# Table of Young's modulus, density and bulk modulus for crystals of space group P1

Calculations with MACE-MPA-0+D3(BJ) in MACE give the Young's modulus, density and bulk modulus of the 7 crystals of space group P1 shown in the table.

| crystal | Young's modulus (GPa) | density (g/cm³) | bulk modulus (GPa) |
|---|---|---|---|
| Hg2GeSnAs3P | 37.41 | 6.85 | 50.34 |
| Ge2SnS2O4 | 46.13 | 4.11 | 36.88 |
| Mg3ZnSi4As8 | 61.64 | 3.84 | 70.37 |
| SiGe2PbN4O2 | 90.12 | 5.37 | 62.90 |
| Al5InAs2P4 | 104.18 | 3.32 | 93.78 |
| Ca2Al7GaO14 | 116.03 | 3.07 | 111.41 |
| Be2SiGeAs3P | 119.33 | 4.21 | 92.18 |

A higher bulk modulus tends to go with a higher Young's modulus. Although the bulk modulus of Hg2GeSnAs3P is higher than that of Ge2SnS2O4 (50.34 GPa against 36.88 GPa), its Young's modulus is lower (37.41 GPa against 46.13 GPa).